The table below lists the band gap and maximum zone-centre phonon frequency without LO shift of 10 crystals of space group Imm2 that contain lead. All values were calculated with PBEsol in VASP. Band gaps calculated with PBEsol are usually smaller than measured ones.

| crystal | band gap (eV) | max. phonon at Γ, no LO shift (cm⁻¹) |
|---|---|---|
| TiSnPb2O6 | 2.56 | 772.75 |
| HfTiPb2O6 | 2.31 | 809.68 |
| ZrTiPb2O6 | 2.30 | 797.59 |
| SrTi2PbO6 | 2.11 | 813.71 |
| Be4PbSe4S | 0.45 | 582.83 |
| Si4GePb | 0.00 | 451.33 |
| SnPb2Te2Se | 0.00 | 116.34 |
| SnPb2C3 | 0.00 | 601.79 |
| Si9Pb | 0.00 | 497.07 |
| Sn2Pb3Te3Se2 | 0.00 | 134.63 |

For the 4 crystals that contain oxygen, the band gap averages 2.32 eV. The others average 0.07 eV. The maximum zone-centre phonon frequency without LO shift and the band gap move mostly in the same direction: a higher maximum zone-centre phonon frequency without LO shift usually goes with a larger band gap. The tendency does not hold for SrTi2PbO6 compared with TiSnPb2O6. With 813.71 cm⁻¹ its maximum zone-centre phonon frequency without LO shift is higher than the 772.75 cm⁻¹ of TiSnPb2O6, while its band gap of 2.11 eV is smaller than 2.56 eV.